### Crystals of space group P6_3/mmc: mean nearest-neighbour distance and density

The table lists the mean nearest-neighbour distance and density of 17 crystals of space group P6_3/mmc, calculated with SevenNet-l3i5 in SevenNet.

```json
[
  {"crystal": "NiPdGe", "mean nearest-neighbour distance (Å)": 2.498, "density (g/cm³)": 9.66},
  {"crystal": "LiTlCo2", "mean nearest-neighbour distance (Å)": 2.538, "density (g/cm³)": 9.23},
  {"crystal": "Ni3As", "mean nearest-neighbour distance (Å)": 2.531, "density (g/cm³)": 9.01},
  {"crystal": "Nb4InC3", "mean nearest-neighbour distance (Å)": 2.312, "density (g/cm³)": 7.98},
  {"crystal": "TiNi3", "mean nearest-neighbour distance (Å)": 2.514, "density (g/cm³)": 7.97},
  {"crystal": "Mn2Sn", "mean nearest-neighbour distance (Å)": 2.650, "density (g/cm³)": 7.85},
  {"crystal": "TlCuO2", "mean nearest-neighbour distance (Å)": 1.947, "density (g/cm³)": 7.82},
  {"crystal": "AgBiO2", "mean nearest-neighbour distance (Å)": 2.170, "density (g/cm³)": 7.64},
  {"crystal": "CoNiSi", "mean nearest-neighbour distance (Å)": 2.324, "density (g/cm³)": 7.43},
  {"crystal": "LuAlO3", "mean nearest-neighbour distance (Å)": 1.937, "density (g/cm³)": 7.27},
  {"crystal": "TiFe2", "mean nearest-neighbour distance (Å)": 2.476, "density (g/cm³)": 7.03},
  {"crystal": "Ti3GaN2", "mean nearest-neighbour distance (Å)": 2.204, "density (g/cm³)": 5.62},
  {"crystal": "Ba3SrNb2O9", "mean nearest-neighbour distance (Å)": 2.188, "density (g/cm³)": 5.31},
  {"crystal": "BaVS3", "mean nearest-neighbour distance (Å)": 2.579, "density (g/cm³)": 4.21},
  {"crystal": "BaTiS3", "mean nearest-neighbour distance (Å)": 2.630, "density (g/cm³)": 3.98},
  {"crystal": "Mg3Ag", "mean nearest-neighbour distance (Å)": 3.011, "density (g/cm³)": 3.68},
  {"crystal": "Na2S", "mean nearest-neighbour distance (Å)": 2.847, "density (g/cm³)": 2.08}
]
```

At 3.011 Å, the mean nearest-neighbour distance of Mg3Ag is the largest in the table. That of LuAlO3, 1.937 Å, is the smallest. No consistent trend connects the mean nearest-neighbour distance with the density in the table. A similar mean nearest-neighbour distance need not mean a similar density: LiTlCo2 and BaVS3 have mean nearest-neighbour distances of 2.538 Å and 2.579 Å but densities of 9.23 g/cm³ and 4.21 g/cm³.